For this exercise I calculated the effective electron mass, volume per atom and density of 9 crystals that contain sodium with PBEsol, running GPAW, and collected the results in the table below. The mean atomic mass in the table is not a result of the calculations. It follows from the formula alone.

| crystal | structure | electron mass (mₑ) | volume per atom (Å³) | density (g/cm³) | mean atomic mass (u) |
|---|---|---|---|---|---|
| Cs2NaGaCl6 | P4/mmm | 0.6 | 27.447 | 3.456 | 57.1 |
| KNaMnF4 | I4mm | 0.5 | 15.493 | 2.955 | 27.6 |
| Na6Mn2AsPC2O14 | Pm | 0.6 | 12.275 | 3.131 | 23.1 |
| NaLi3S6 | Cm | 0.4 | 18.988 | 2.065 | 23.6 |
| NaLiZrMoO6 | R3 | 1.5 | 11.417 | 4.554 | 31.3 |
| KNa5Sb2 | P3m1 | 0.1 | 30.828 | 2.677 | 49.7 |
| Cs2NaGaCl6 | R-3m | 0.7 | 27.722 | 3.422 | 57.1 |
| K3NaTe2O6 | P-3 | 1.2 | 18.014 | 3.775 | 41.0 |
| KNa4AgSb2 | R-3m | 0.5 | 29.031 | 3.449 | 60.3 |

As a rule, where the density is higher, the effective electron mass is larger too. Compare KNa4AgSb2 with Na6Mn2AsPC2O14: with density values of 3.449 g/cm³ and 3.131 g/cm³, the density of KNa4AgSb2 is higher. Its effective electron mass, however, is smaller, at 0.5 mₑ against 0.6 mₑ. The effective electron mass ranges from 0.1 mₑ for KNa5Sb2 up to 1.5 mₑ for NaLiZrMoO6. I split the table into the 3 crystals that contain oxygen and the remaining ones. Their mean effective electron masses are 1.1 mₑ and 0.5 mₑ.